Computed maximum atomic spin moment and gap between filled and empty levels of selected niobium-doped crystals

The table lists the maximum atomic spin moment and gap between filled and empty levels of 6 niobium-doped crystals, calculated with r2SCAN in the unnamed code. The crystal structures had been relaxed with PBEsol before these calculations.

| crystal | crystal structure | defect | max. spin moment of an atom (μB) | gap between filled and empty levels (eV) |
|---|---|---|---|---|
| Zr3GeO8 | I-42m | Nb-doped, cell of 24 atoms | 0.5 | 1.1 |
| ZrHfTiGeO8 | I-4 | Nb-doped, cell of 48 atoms | 0.5 | 0.7 |
| Zr3HfO8 | I-42m | Nb-doped, cell of 24 atoms | 0.5 | 0.6 |
| HfO2 | Pca2_1 | Nb-doped, cell of 24 atoms | 0.5 | 0.5 |
| Hf3N2O3 | Cmcm | Nb-doped, cell of 32 atoms | 0.4 | 0.5 |
| Zr2HfGeO8 | Pm | Nb-doped, cell of 24 atoms | 0.4 | 0.4 |

Nb-doped Zr3GeO8 has the largest gap between filled and empty levels (1.1 eV) and Nb-doped Zr2HfGeO8 the smallest (0.4 eV). A larger gap between filled and empty levels usually goes together with a larger maximum atomic spin moment in this table.